## Ionisation energy, mean nearest-neighbour distance and electron affinity for films with (11-20) faces that contain phosphorus

The table lists ionisation energy, mean nearest-neighbour distance and electron affinity for 10 films with (11-20) faces that contain phosphorus, calculated with PBEsol in VASP 6.6.1.

| crystal | crystal structure | film | ionisation energy (eV) | mean nearest-neighbour distance (Å) | electron affinity (eV) |
|---|---|---|---|---|---|
| RbBa2PCl2(11-20) | P-6m2 | 6.7 Å | 2.468 | 3.059 | 2.0 |
| GaIn4As2P3(11-20) | R3m | 4.2 Å | 5.325 | 2.463 | 3.7 |
| Al4GaSb2P3(11-20) | R3m | 8.1 Å | 5.126 | 2.434 | 4.3 |
| GaInAsP(11-20) | P3m1 | 8.1 Å | 5.232 | 2.421 | 3.8 |
| Ga5Sb2As2P(11-20) | R3m | 4.1 Å | 5.121 | 2.414 | 3.8 |
| AlInAsP(11-20) | R3m | 6.1 Å | 5.347 | 2.414 | 4.9 |
| Zn2PI(11-20) | P3m1 | 8.1 Å | 5.396 | 2.364 | 3.5 |
| AlGaAsP(11-20) | P3m1 | 3.9 Å | 5.730 | 2.335 | 3.8 |
| AlGaInP3(11-20) | P3m1 | 4.0 Å | 5.673 | 2.329 | 3.8 |
| GaBP2(11-20) | P3m1 | 5.2 Å | 5.337 | 2.026 | 5.3 |

Mean nearest-neighbour distance and ionisation energy tend to move in opposite directions: where mean nearest-neighbour distance is larger, ionisation energy is mostly lower. GaIn4As2P3(11-20) and Ga5Sb2As2P(11-20) depart from this. The mean nearest-neighbour distance of GaIn4As2P3(11-20) is larger (2.463 Å against 2.414 Å), but its ionisation energy is higher (5.325 eV against 5.121 eV). Zn2PI(11-20) and GaBP2(11-20) form another exception: Zn2PI(11-20) has the larger mean nearest-neighbour distance (2.364 Å against 2.026 Å), yet its ionisation energy is higher (5.396 eV against 5.337 eV). Of the crystals listed, RbBa2PCl2(11-20) has the largest mean nearest-neighbour distance and GaBP2(11-20) the smallest.